Calculated gap between filled and empty levels, substitution energy and change in volume per atom are given for 9 point defects in crystals that contain sulfur. The calculations used r2SCAN+D4 and were run in the unnamed code.

| crystal | crystal structure | defect | gap between filled and empty levels (eV) | substitution energy (eV) | change in volume (%) |
|---|---|---|---|---|---|
| Ag3SO4F | P-43m | Na-doped, cell of 36 atoms | 1.33 | −3.46 | −0.7 |
| BaAl2Se2S2 | Cccm | O-doped, cell of 28 atoms | 3.77 | −1.93 | −2.3 |
| Zn2In2S5 | R3m | Se-doped, cell of 36 atoms | 0.38 | 0.42 | 0.6 |
| Ag3AsS4 | Pmn2_1 | Te-doped, cell of 32 atoms | 0.71 | 0.65 | 2.6 |
| In2SeS2 | I4_1md | Po-doped, cell of 40 atoms | 1.90 | 1.02 | 2.1 |
| In2S3 | R-3c | Te-doped, cell of 40 atoms | 0.82 | 1.33 | 1.8 |
| Zn7TeSe2S4 | R3m | Ga-doped, cell of 42 atoms | 0.00 | 1.80 | 1.0 |
| CuInS2 | I-42d | Se-doped, cell of 32 atoms | 0.00 | 2.44 | 2.5 |
| SiS2 | I-42d | Bi-doped, cell of 48 atoms | 0.30 | 2.86 | 2.9 |

Averaged over the 3 crystals that contain selenium, the gap between filled and empty levels is 1.89 eV, against 0.59 eV for the remaining crystals. Crystals with a higher substitution energy tend to have a smaller gap between filled and empty levels, though not in every case. The tendency does not hold for Po-doped In2SeS2 compared with Se-doped Zn2In2S5. With a higher substitution energy (1.02 eV, against 0.42 eV for Se-doped Zn2In2S5), Po-doped In2SeS2 has a larger gap between filled and empty levels, 1.90 eV against 0.38 eV.

Energies are for neutral defects, with the pure elements as the source and sink of exchanged atoms.